Below, the change in volume per atom and distance to the site's neighbours are listed for 8 phosphorus-doped crystals that contain oxygen. These values were obtained from calculations with SevenNet-0 in SevenNet.

| crystal | crystal structure | defect | change in volume (%) | mean distance to neighbours (Å) |
|---|---|---|---|---|
| Ga2O3 | C2/m | P-doped, cell of 30 atoms | 4.534 | 2.22 |
| LiNbO3 | R-3 | P-doped, cell of 40 atoms | 5.322 | 2.59 |
| Ba2ZrHfO6 | P4/mmm | P-doped, cell of 30 atoms | 4.585 | 2.46 |
| HfO2 | P2_1/c | P-doped, cell of 24 atoms | 2.150 | 2.49 |
| Mg3SeO2 | P-3m1 | P-doped, cell of 24 atoms | 7.675 | 2.47 |
| WO3 | P4/nmm | P-doped, −0.8% biaxial strain in the (001) plane, cell of 32 atoms | 10.046 | 2.23 |
| HfTiSi2O8 | I-4m2 | P-doped, cell of 36 atoms | 3.596 | 2.13 |
| Mg2Zn3CdO6 | P3m1 | P-doped, cell of 36 atoms | 2.387 | 2.41 |

When the crystals are compared by change in volume per atom and by distance to the site's neighbours, no clear connection between the two is found. The largest distance to the site's neighbours in the table is found for P-doped LiNbO3 (2.59 Å), and the smallest for P-doped HfTiSi2O8 (2.13 Å).